## Crystals that contain niobium compared by densities of states near the Fermi level

Calculations with r2SCAN+rVV10 in VASP provide the densities of states near the Fermi level of the 8 crystals that contain niobium shown in the table below. The crystal structures had been relaxed beforehand with r2SCAN. It should be kept in mind that the mean atomic mass is determined by the formula, not by the calculations.

```json
[
  {"crystal": "TaNbN2 (Pmmn)", "DOS within 0.2 eV of the Fermi level (states/eV per atom)": 0.406, "mean atomic mass (u)": 75.5},
  {"crystal": "NbWCN (Pm)", "DOS within 0.2 eV of the Fermi level (states/eV per atom)": 0.474, "mean atomic mass (u)": 75.7},
  {"crystal": "HfNb3Al2C2 (P3m1)", "DOS within 0.2 eV of the Fermi level (states/eV per atom)": 0.348, "mean atomic mass (u)": 66.9},
  {"crystal": "TiNbSi2Ge2 (F222)", "DOS within 0.2 eV of the Fermi level (states/eV per atom)": 0.259, "mean atomic mass (u)": 57.0},
  {"crystal": "ZrHfNb2N4 (Pmm2)", "DOS within 0.2 eV of the Fermi level (states/eV per atom)": 0.416, "mean atomic mass (u)": 63.9},
  {"crystal": "Zr2NbCN2 (Imm2)", "DOS within 0.2 eV of the Fermi level (states/eV per atom)": 0.314, "mean atomic mass (u)": 52.6},
  {"crystal": "Ta5Nb (P2/m)", "DOS within 0.2 eV of the Fermi level (states/eV per atom)": 1.243, "mean atomic mass (u)": 166.3},
  {"crystal": "Ta2NbVN4 (P3m1)", "DOS within 0.2 eV of the Fermi level (states/eV per atom)": 0.311, "mean atomic mass (u)": 70.2}
]
```

Of the crystals listed, Ta5Nb has the highest density of states near the Fermi level, at 1.243 states/eV per atom, and TiNbSi2Ge2 the lowest density of states near the Fermi level, at 0.259 states/eV per atom. A higher mean atomic mass is, for the most part, accompanied by a higher density of states near the Fermi level. Ta2NbVN4 departs from this trend. Its mean atomic mass is higher than that of ZrHfNb2N4 (70.2 u against 63.9 u), yet its density of states near the Fermi level is lower (0.311 states/eV per atom against 0.416 states/eV per atom). The 3 crystals that contain tantalum have a mean density of states near the Fermi level of 0.653 states/eV per atom, compared with 0.362 states/eV per atom for the remainder.